Below you'll find the band gaps of 9 crystals of space group Pc. Everything was calculated in ABINIT 10.8.3 at the PBEsol level. Just to be clear, the mean atomic mass comes from the formula, not from the calculations.

```
crystal      mean atomic mass (u)  band gap (eV)
Li2AlGaO4                      22          4.067
Na2AlGaO4                      26          3.283
Li2GeSnN2O2                    33          2.260
Li2Ga2S3O                      33          2.891
ZrTiO4                         34          2.911
NaLiI2O6                       38          2.192
NaCuI2O6                       44          1.118
AlGaAg2O4                      47          0.469
ZrHfSe4                        98          0.257
```

The largest band gap in the table belongs to Li2AlGaO4, at 4.067 eV, and the smallest to ZrHfSe4, at 0.257 eV. Crystals with a higher mean atomic mass mostly have a smaller band gap. It doesn't hold for ZrTiO4 compared with Li2GeSnN2O2. Its mean atomic mass is higher (34 u against 33 u), yet its band gap, at 2.911 eV, is larger than that of Li2GeSnN2O2, at 2.260 eV. Averaged over the 4 crystals that contain lithium, band gap comes to 2.853 eV. For all the others it's 1.608 eV.